A table of effective electron mass and band gap for crystals that contain barium

We calculated the effective electron mass and band gap for 10 crystals that contain barium and collected the results in the table below. The method was WC, and the program was SIESTA 5.4.2. Before these calculations, the crystal structures had been relaxed with PBEsol.

| crystal | electron mass (mₑ) | band gap (eV) |
|---|---|---|
| Ba4ZrHfPb2O12 (I4/mmm) | 0.18 | 0.365 |
| Ba2In2O5 (Ima2) | 0.24 | 1.035 |
| K2BaS2 (P-3m1) | 0.32 | 2.846 |
| BaCa2As2 (Cmc2_1) | 0.32 | 0.689 |
| BaGe3SnO9 (P-6c2) | 0.39 | 2.887 |
| BaSrHf2O6 (Fm-3m) | 0.45 | 3.571 |
| BaSrHf2O6 (Amm2) | 0.45 | 3.551 |
| Ba3ZrHf2O9 (P4/mmm) | 0.49 | 3.221 |
| BaSr3F8 (R-3m) | 0.50 | 6.893 |
| BaTiO3 (Amm2) | 0.67 | 2.044 |

When we sorted the crystals by band gap, the effective electron mass mostly rose along with it: where the band gap was larger, the effective electron mass was usually larger too. The trend did not hold for every pair. BaSrHf2O6 (Fm-3m) had the larger band gap (3.571 eV against 2.044 eV), yet its effective electron mass (0.45 mₑ) was smaller than that of BaTiO3 (0.67 mₑ). The band gap was largest for BaSr3F8 at 6.893 eV and smallest for Ba4ZrHfPb2O12 at 0.365 eV. It was also useful to average by group. For the 3 crystals that contain strontium, the mean band gap came to 4.672 eV, compared with 1.870 eV for the remaining crystals. These results did not show whether each of the crystals can be made in practice, and some of them exist only on paper.